Each of the 18 crystals of space group Cm that contain nitrogen in this table comes with its Debye temperature, minimum optical phonon frequency, volume per atom and shear modulus, as calculated with PET-MAD-S 1.6 in UPET.

\begin{tabular}{lrrrr}
\hline
crystal & elastic Debye temperature (K) & min. optical phonon at Γ (cm⁻¹) & volume per atom (Å³) & shear modulus (GPa) \\
\hline
Al6GaAs6N & 402.0 & 63 & 20.60 & 44.4 \\
Al2GaIn3As3N3 & 353.6 & 80 & 18.85 & 43.3 \\
AlGa2P2N & 516.6 & 120 & 16.82 & 64.2 \\
Al5Ga3As4N4 & 378.6 & 55 & 16.65 & 36.7 \\
Ga2InAsN2 & 400.1 & 97 & 15.93 & 57.0 \\
TaNb3As2N2 & 525.9 & 135 & 14.04 & 139.7 \\
HfWN & 386.0 & 87 & 13.42 & 118.0 \\
AlGa2In3N6 & 501.4 & 93 & 13.19 & 79.3 \\
Y3Sc3AlN7 & 691.6 & 116 & 12.48 & 119.1 \\
Al4Ga2AsN5 & 683.5 & 109 & 12.21 & 100.8 \\
Hf3NbC2N2 & 517.4 & 118 & 11.84 & 152.8 \\
Zr3Hf2TiN6 & 560.3 & 102 & 11.60 & 134.2 \\
AlGa5N6 & 659.7 & 126 & 11.21 & 113.1 \\
Zr3Ti3C2N4 & 759.1 & 155 & 11.11 & 163.9 \\
Ta2Nb2CN3 & 506.5 & 115 & 10.96 & 130.6 \\
HfNb2MoN4 & 616.4 & 138 & 10.67 & 170.8 \\
Ta4VCN4 & 614.4 & 148 & 10.53 & 223.7 \\
HfTi5C3N3 & 778.9 & 145 & 10.24 & 176.6 \\
\hline
\end{tabular}

Of all the crystals here, HfTi5C3N3 has the highest Debye temperature (778.9 K) and Al2GaIn3As3N3 the lowest (353.6 K). The minimum optical phonon frequency generally follows the Debye temperature. Crystals with a higher Debye temperature mostly show a higher minimum optical phonon frequency, even if not all of them do. Not every crystal fits. Al4Ga2AsN5 has a Debye temperature of 683.5 K and TaNb3As2N2 one of 525.9 K, so the Debye temperature of Al4Ga2AsN5 is higher. Yet the minimum optical phonon frequency of Al4Ga2AsN5 is lower: 109 cm⁻¹ against 135 cm⁻¹. The 3 crystals that contain titanium have a mean Debye temperature of 699.4 K, compared with 516.9 K for the rest.